Computed band gap and effective hole mass of crystals of three elements

This table holds 11 crystals of three elements. Its columns give the band gap and effective hole mass. All values came from PBEsol+D3(BJ) calculations in GPAW. The crystal structures had been relaxed with PBEsol before these calculations.

```
crystal   structure  band gap (eV)  hole mass (mₑ)
GeSn3Se8         C2           1.11           0.360
Si2CO6           C2           6.19           2.690
AlBiO3          R3m           2.48           1.380
CsCu2Br3       Cmcm           1.46           1.569
B2SbP         P-4m2           0.49           0.239
AgHS         Pmc2_1           1.01           0.585
Al3SbAs2       P3m1           0.66           0.226
Ge3SnSe8         C2           1.26           0.392
SrCaH4       Pmn2_1           2.72           2.376
CsCu2I3        Cmcm           1.85           0.896
MgZnSe2         R3m           1.55           0.305
```

Si2CO6 had the largest effective hole mass in the table, 2.690 mₑ. Al3SbAs2 had the smallest, 0.226 mₑ. Band gap and effective hole mass tended to rise together. A larger band gap usually came with a larger effective hole mass. MgZnSe2 went against this. Its band gap was larger than that of AgHS (1.55 eV against 1.01 eV). Yet its effective hole mass was smaller: 0.305 mₑ against 0.585 mₑ. The mean effective hole mass was 0.352 mₑ for the 3 crystals that contain selenium. It was 1.245 mₑ for all other crystals.